This table collects calculated degree of spin polarisation near the Fermi level and maximum atomic spin moment for 13 crystals that contain vanadium, obtained with PBE in GPAW 26.7.0. All crystal structures had previously been relaxed using PBEsol. The mean atomic mass follows from the chemical formula alone.

| crystal | structure | degree of spin polarisation (%) | mean atomic mass (u) | max. spin moment of an atom (μB) |
|---|---|---|---|---|
| VTl2CS | P-6m2 | 67.25 | 101 | 0.9 |
| TiVO4 | Cmmm | 99.31 | 27 | 0.9 |
| VPbO3 | P4mm | 100.00 | 61 | 0.9 |
| HfVN2 | P4/mmm | 42.27 | 64 | 1.0 |
| HfVO4 | Cmmm | 100.00 | 49 | 1.0 |
| VNi2Pd3SiGe2 | Pm | 18.15 | 73 | 1.1 |
| VSnS4 | Cmmm | 67.59 | 50 | 1.1 |
| La2VCoS6 | P4/mmm | 81.81 | 58 | 1.2 |
| HfVS4 | P-4m2 | 86.29 | 60 | 1.3 |
| Y2V2AlSb | Amm2 | 4.54 | 71 | 1.3 |
| NbVO4 | Cmmm | 82.65 | 35 | 1.5 |
| NaVS2 | R-3m | 99.92 | 35 | 1.8 |
| V2In3As3 | R32 | 23.57 | 84 | 1.8 |

A higher degree of spin polarisation near the Fermi level mostly goes with a lower mean atomic mass in this table. VPbO3 and NbVO4 are one exception to this tendency: VPbO3 has the higher degree of spin polarisation near the Fermi level (100.00 % against 82.65 %), yet its mean atomic mass is higher (61 u against 35 u). A similar degree of spin polarisation near the Fermi level does not imply a similar mean atomic mass: VTl2CS and VSnS4 have degrees of spin polarisation near the Fermi level of 67.25 % and 67.59 % but mean atomic masses of 101 u and 50 u.